## The work function and density of states near the Fermi level of films that contain hafnium from calculation

All values in the table were calculated with LDA in VASP 6.6.1 and give the work function and density of states near the Fermi level of 7 films that contain hafnium. Before the calculations, each structure was relaxed with PBEsol.

```
crystal	crystal structure	film	work function (eV)	DOS within 0.2 eV of the Fermi level (states/eV per atom)
HfCu2P2(0001)	P-3m1	18.3 Å	4.789	0.2
HfNiSiGe(100)	Pmn2_1	5.8 Å	4.492	0.6
HfWN2(11-20)	P-6m2	8.8 Å	4.449	0.5
ZrHfZn(110)	–	9 Å, Zn at the surface	4.345	1.1
HfTiSi3Ge(100)	–	9 Å, Ge at the surface	4.308	0.5
Hf2TaSi2(100)	–	14 Å, Hf at the surface	4.225	0.7
ZrHfC2(11-20)	P-6m2	10.0 Å	3.754	0.4
```

For these crystals, work function and density of states near the Fermi level are not clearly related. With almost equal work function (4.345 eV vs. 4.308 eV), ZrHfZn(110) and HfTiSi3Ge(100) still differ clearly in density of states near the Fermi level (1.1 states/eV per atom vs. 0.5 states/eV per atom). In the table, the highest density of states near the Fermi level belongs to ZrHfZn(110) (1.1 states/eV per atom) and the lowest density of states near the Fermi level to HfCu2P2(0001) (0.2 states/eV per atom).